Calculated surface energy, electron affinity and mean nearest-neighbour distance of films with (0001) faces

The table lists the calculated surface energy, electron affinity and mean nearest-neighbour distance of 10 films with (0001) faces, obtained with LDA in CP2K 2026.2.

\begin{tabular}{lrrrrr}
\hline
crystal & crystal structure & film & surface energy (J/m²) & electron affinity (eV) & mean nearest-neighbour distance (Å) \\
\hline
Si3N4(0001) & P6\_3/m & 5.8 Å & 3.0 & 4.1 & 1.65 \\
B6P(0001) & R-3m & 7.9 Å & 3.2 & 4.4 & 1.71 \\
Ge3N4(0001) & P6\_3/m & 4.6 Å & 2.5 & 5.7 & 1.76 \\
AlCoO3(0001) & R-3 & 8.6 Å & 1.9 & 5.3 & 1.80 \\
Ga2O3(0001) & R-3c & 6.7 Å & 1.3 & 4.4 & 1.86 \\
MgSnO3(0001) & R-3 & 18.8 Å & 1.2 & 3.2 & 2.00 \\
Y2O3(0001) & R-3c & 10.0 Å & 1.8 & 1.3 & 2.14 \\
Al2S3(0001) & R-3c & 10.9 Å & 0.4 & 5.8 & 2.33 \\
La2O3(0001) & P-3m1 & 18.1 Å & 1.0 & 1.9 & 2.41 \\
Te(0001) & P3\_121 & 5.9 Å & 0.3 & 5.2 & 3.04 \\
\hline
\end{tabular}

The mean nearest-neighbour distance ranges from 1.65 Å for Si3N4(0001) to 3.04 Å for Te(0001). In most cases the mean nearest-neighbour distance is smaller where the surface energy is higher. The tendency does not hold for B6P(0001) and Si3N4(0001): the surface energy of B6P(0001) is higher (3.2 J/m² against 3.0 J/m²), while its mean nearest-neighbour distance is larger (1.71 Å against 1.65 Å).